# Crystals of space group I4/mmm: formation energy and maximum atomic spin moment

Calculated values (PBE+U, VASP) of the formation energy and maximum atomic spin moment for 9 crystals of space group I4/mmm follow. The mean atomic mass column follows directly from each formula.

| crystal | mean atomic mass (u) | formation energy (eV/atom) | max. spin moment of an atom (μB) |
|---|---|---|---|
| Na2SrV2O7 | 28.96 | −2.407 | 0.0 |
| Ba4TiV2O10 | 50.53 | −3.096 | 1.0 |
| Sr3Ni2O5F2 | 41.52 | −2.500 | 1.5 |
| Li5Ni2O2F5 | 19.93 | −2.611 | 1.8 |
| Cs3Ni2F7 | 54.09 | −2.652 | 1.8 |
| Ca3Cr2O6 | 29.11 | −2.786 | 2.9 |
| Sr5Cr3O10 | 41.89 | −2.647 | 3.5 |
| Sr4V2FeO10 | 39.31 | −2.789 | 4.2 |
| Gd2Cu6P5 | 65.43 | −0.523 | 6.9 |

Formation energy does not follow maximum atomic spin moment in any clear way across these crystals. The highest formation energy in the table belongs to Gd2Cu6P5 (−0.523 eV/atom), the lowest to Ba4TiV2O10 (−3.096 eV/atom).